Crystals that contain aluminium: calculated minimum direct gaps

This screening covered 14 crystals that contain aluminium. Their minimum direct gaps were computed with TASK in GPAW and are collected in the table. The structures were not relaxed with the method used for these calculations. They come from an earlier relaxation with HSE06. Unlike the other columns, the mean atomic mass comes from the formula alone, not from the calculations.

\begin{tabular}{lrrr}
\hline
crystal & structure & mean atomic mass (u) & minimum direct gap (eV) \\
\hline
AlN & rock salt & 20.5 & 7.652 \\
Ba2TaAlO6 & Fm-3m & 57.9 & 4.715 \\
AlCuO2 & R-3m & 30.6 & 3.261 \\
AlAgS2 & P3m1 & 49.7 & 3.196 \\
AlSb & zinc blende & 74.4 & 3.009 \\
AlCd2AgS4 & I-42m & 61.0 & 2.821 \\
Sc2AlN3 & C2/c & 26.5 & 2.440 \\
AlCuTe2 & I-42d & 86.4 & 2.374 \\
AlCuSe2 & I-42d & 62.1 & 2.239 \\
AlCd2AgSe4 & I-42m & 84.4 & 2.191 \\
AlCd2AgTe4 & I-42m & 108.8 & 2.151 \\
AlInAs2 & P3m1 & 72.9 & 1.808 \\
AlAuTe2 & I-42d & 119.8 & 1.367 \\
AlAuSe2 & I-42d & 95.5 & 1.300 \\
\hline
\end{tabular}

Of all the crystals in the table, AlN has the largest minimum direct gap (7.652 eV) and AlAuSe2 has the smallest minimum direct gap (1.300 eV). On the whole, the higher the mean atomic mass, the smaller the minimum direct gap. The trend has exceptions. Ba2TaAlO6 has a higher mean atomic mass than Sc2AlN3 (57.9 u against 26.5 u), yet its minimum direct gap, 4.715 eV, is larger than that of Sc2AlN3, 2.440 eV. The minimum direct gap falls without a break along AlCd2AgS4 2.821 eV, AlCd2AgSe4 2.191 eV, AlCd2AgTe4 2.151 eV, where one element is replaced by the one below it in the periodic table.